## Computed density of states near the Fermi level and work function for films with (001) faces

For 8 films with (001) faces, the table gives the density of states near the Fermi level and work function, all calculated in CP2K at the optB88-vdW level. Before these calculations, all structures had been relaxed with r2SCAN.

```
crystal        crystal structure    film  DOS within 0.2 eV of the Fermi level (states/eV per atom)  work function (eV)
TiNbN2(001)             I4_1/amd   8.6 Å                                                      0.482                 3.3
NbC(001)               rock salt   4.4 Å                                                      0.372                 3.8
BaPt4Si4(001)               I4/m   9.2 Å                                                      0.366                 4.2
HfMo2Si6(001)               C222  13.0 Å                                                      0.394                 4.5
RhSn(001)                  P2_13  10.3 Å                                                      0.531                 4.6
PtGe(001)                   Pnma   6.1 Å                                                      0.507                 4.8
PdAs2(001)                  Pa-3   9.0 Å                                                      0.507                 5.1
Rh(001)                      fcc   5.7 Å                                                      1.534                 5.3
```

On the whole, a higher density of states near the Fermi level goes along with a larger work function in this table. Not every pair fits. The density of states near the Fermi level of TiNbN2(001) is higher than that of BaPt4Si4(001) (0.482 states/eV per atom against 0.366 states/eV per atom), and still the work function of TiNbN2(001) is smaller (3.3 eV against 4.2 eV). The work function ranges from 3.3 eV for TiNbN2(001) up to 5.3 eV for Rh(001).